# Density of states near the Fermi level, volume per atom, elastic constant C11 and elastic constant C12 of crystals that contain carbon

For 7 crystals that contain carbon, density of states near the Fermi level, volume per atom, elastic constant C11 and elastic constant C12 were computed at the PBEsol level with Quantum ESPRESSO 7.5, as listed below.

| crystal | DOS within 0.2 eV of the Fermi level (states/eV per atom) | volume per atom (Å³) | C11 (GPa) | C12 (GPa) |
|---|---|---|---|---|
| Sc3SnC (Pm-3m) | 0.489 | 18.0 | 243 | 42.6 |
| NbSi2C3 (P3m1) | 0.496 | 11.5 | 393 | 120.7 |
| ZrVC2 (P4/mmm) | 0.467 | 10.8 | 489 | 168.8 |
| NbC (NiAs type) | 0.471 | 11.0 | 564 | 176.6 |
| HfTaNbC3 (I4mm) | 0.311 | 11.3 | 575 | 225.0 |
| TiWC2 (P4/mmm) | 0.368 | 10.0 | 632 | 256.0 |
| HfTa3C4 (Pm-3m) | 0.279 | 11.2 | 745 | 113.8 |

The density of states near the Fermi level ranges from 0.279 states/eV per atom for HfTa3C4 to 0.496 states/eV per atom for NbSi2C3. Crystals with a higher density of states near the Fermi level mostly have a lower elastic constant C11. The trend breaks for NbSi2C3 and Sc3SnC. Although the density of states near the Fermi level of NbSi2C3 is higher, at 0.496 states/eV per atom against 0.489 states/eV per atom, its elastic constant C11 of 393 GPa is higher than the 243 GPa of Sc3SnC.